## Computed elastic constant C11, shear modulus and minimum optical phonon frequency of crystals that contain strontium

Each row holds one of 17 crystals that contain strontium. The columns give elastic constant C11, shear modulus and minimum optical phonon frequency. The values come from calculations with PET-OMAD-S in UPET.

| crystal | C11 (GPa) | shear modulus (GPa) | min. optical phonon at Γ (cm⁻¹) |
|---|---|---|---|
| SrMg2InSn (I4mm) | 56.2 | 21.80 | 64.49 |
| SrAs2O6 (P-31m) | 265.8 | 57.54 | 123.16 |
| SrAl2C2 (P-3m1) | 244.2 | 96.15 | 142.32 |
| SrAuO2 (P4/mmm) | 258.2 | 44.95 | 15.40 |
| SrCl2 (fluorite) | 70.7 | 14.50 | 138.77 |
| SrH2 (fluorite) | 64.1 | 22.43 | 630.99 |
| SrAg4SbAs (R3m) | 121.2 | 12.58 | 50.26 |
| Sr2CaBi2 (P-3m1) | 47.2 | 12.76 | 53.12 |
| SrAgP (P6_3/mmc) | 141.1 | 39.18 | 78.14 |
| SrMgSe2 (P4/mmm) | 92.7 | 31.00 | -51.26 |
| RbSr2AsI2 (P-6m2) | 34.6 | 12.01 | 45.70 |
| SrAl4 (I4/mmm) | 71.1 | 13.40 | 65.33 |
| SrCuPdGe2 (I-4m2) | 140.2 | 36.41 | 53.07 |
| SrHfO3 (cubic perovskite) | 355.2 | 99.22 | -49.54 |
| SrHgO2 (R-3m) | 74.8 | 15.69 | 92.24 |
| SrLi4Se2I2 (P4/mmm) | 43.5 | 11.61 | 22.93 |
| SrCuAuGe2 (I-4m2) | 133.1 | 19.03 | 20.36 |

The shear modulus ranges from 11.61 GPa for SrLi4Se2I2 to 99.22 GPa for SrHfO3. The shear modulus and the elastic constant C11 tend to rise together in this table. Compare SrMg2InSn with SrAg4SbAs. The shear modulus of SrMg2InSn is higher: 21.80 GPa against 12.58 GPa. The elastic constant C11 of SrMg2InSn is lower: 56.2 GPa against 121.2 GPa. SrH2 and SrHgO2 form another exception. SrH2 has the higher shear modulus of the two, at 22.43 GPa against 15.69 GPa. Its elastic constant C11, however, is lower than that of SrHgO2, at 64.1 GPa against 74.8 GPa. Split the table by whether the crystals contain oxygen. The 4 that do have a mean shear modulus of 54.35 GPa. The others have a mean of 26.37 GPa.

Imaginary phonon frequencies are listed here as negative numbers. Where one appears, the structure is not stable in this form. Not every crystal listed here is known to be makeable. Some exist only as calculated structures.